Calculations with r2SCAN in VASP 6.6.1 gave the net spin moment per atom and density of states near the Fermi level of 7 crystals that contain molybdenum. The table shows the results. A separate relaxation with PBEsol gave the crystal structures used here.

| crystal | net moment per atom (μB) | DOS within 0.2 eV of the Fermi level (states/eV per atom) |
|---|---|---|
| TaCo2Ru2Mo (Imm2) | 0.63 | 0.971 |
| TiMoTe4 (P4/mmm) | 0.51 | 0.489 |
| Co3Mo (P6_3/mmc) | 0.38 | 0.683 |
| Fe2MoB4 (Immm) | 0.28 | 0.397 |
| MnMo3P4 (P-6m2) | 0.20 | 0.431 |
| TiCr2MoN4 (Pmm2) | 0.12 | 0.360 |
| Ba2TiMoS6 (P-3m1) | 0.08 | 0.372 |

In most cases, a larger net spin moment per atom comes with a higher density of states near the Fermi level. An exception is TiMoTe4. Its net spin moment per atom of 0.51 μB is larger than the 0.38 μB of Co3Mo. Its density of states near the Fermi level of 0.489 states/eV per atom is lower than the 0.683 states/eV per atom of Co3Mo.

Among these crystals, 3 contain titanium. Their mean density of states near the Fermi level is 0.407 states/eV per atom. For the rest it is 0.621 states/eV per atom. The density of states near the Fermi level ranges from 0.360 states/eV per atom for TiCr2MoN4 to 0.971 states/eV per atom for TaCo2Ru2Mo.